Computed electron affinity, ionisation energy and minimum direct gap of films with (100) faces

The table below lists the electron affinity, ionisation energy and minimum direct gap of 12 films with (100) faces, all calculated with rev-vdW-DF2 in CP2K. All structures used here had first been relaxed with PBEsol.

```
crystal	crystal structure	film	electron affinity (eV)	ionisation energy (eV)	minimum direct gap (eV)
Sc3In2N5(100)	C2/m	18.6 Å	3.9	4.08	0.183
BaAl2Te4(100)	I422	16.9 Å	3.8	5.44	1.656
LiBiTeSe(100)	Pmn2_1	4.4 Å	3.7	5.00	1.253
MgScSe2I(100)	I-4m2	8.5 Å	4.5	5.28	0.747
Cu2GeTe3(100)	Imm2	4.3 Å	4.1	4.56	0.477
BaCu2S2(100)	I4/mmm	7.7 Å	3.5	3.92	0.425
HfO2(100)	P4_2/nmc	5.4 Å	2.3	4.91	2.617
ZnCd2SeS2(100)	I-4m2	6.1 Å	4.2	5.71	1.519
GaInS2(100)	Pmn2_1	5.7 Å	4.7	5.56	0.827
ZrHfO4(100)	Pmmn	3.6 Å	2.8	6.44	3.702
PbBrF(100)	P4/nmm	10.4 Å	3.4	6.21	2.854
CsCSN(100)	Pnma	11.9 Å	1.6	5.45	3.862
```

Across the table, the ionisation energy was generally higher for crystals whose minimum direct gap was larger. Comparing HfO2(100) with GaInS2(100) went against the tendency: the minimum direct gap of HfO2(100) was larger (2.617 eV against 0.827 eV), yet its ionisation energy was lower (4.91 eV against 5.56 eV).

A further deviation appeared when CsCSN(100) was compared with ZnCd2SeS2(100). The ionisation energy of CsCSN(100) came out lower (5.45 eV against 5.71 eV), although CsCSN(100) had the larger minimum direct gap (3.862 eV against 1.519 eV). The minimum direct gap ranged from 0.183 eV for Sc3In2N5(100) to 3.862 eV for CsCSN(100), so these two crystals had the smallest and the largest minimum direct gap in the set.